We collect here the elastic constant C44, Young's modulus and elastic constant C11 of 15 crystals of space group P3m1 that contain sulfur. Stillinger-Weber calculations in LAMMPS provide every value.

| crystal | C44 (GPa) | Young's modulus (GPa) | C11 (GPa) |
|---|---|---|---|
| Hg3TeSeS | 16.2 | 45.17 | 70.99 |
| Hg6Te2SeS3 | 17.0 | 46.13 | 72.66 |
| Zn2Hg4Te3S3 | 17.3 | 49.25 | 89.80 |
| Cd3HgTe2SeS | 21.6 | 59.29 | 77.30 |
| Hg3SeS2 | 20.0 | 59.56 | 93.90 |
| Zn2HgTe2S | 20.5 | 60.91 | 103.58 |
| Hg8SeS7 | 21.1 | 62.87 | 99.29 |
| Zn4Hg4Te3SeS4 | 22.6 | 68.47 | 106.86 |
| Cd4Hg2Se5S | 24.8 | 70.86 | 94.21 |
| Zn3HgTe2SeS | 23.2 | 72.11 | 121.08 |
| Zn5Hg3S8 | 22.4 | 74.94 | 130.30 |
| Zn5CdTeS5 | 24.1 | 86.87 | 166.89 |
| Zn3Cd2HgS6 | 26.9 | 88.99 | 135.47 |
| Zn2Cd3HgS6 | 31.6 | 94.75 | 129.56 |
| Cd6SeS5 | 37.0 | 97.31 | 114.57 |

As a rule, the crystals with the higher elastic constant C44 also show the higher Young's modulus. One exception involves Cd3HgTe2SeS and Zn2HgTe2S. Although Cd3HgTe2SeS has the higher elastic constant C44, with 21.6 GPa against 20.5 GPa, its Young's modulus of 59.29 GPa is lower than that of Zn2HgTe2S, 60.91 GPa. Cd6SeS5 has the highest elastic constant C44 in the table, 37.0 GPa, and Hg3TeSeS the lowest, 16.2 GPa.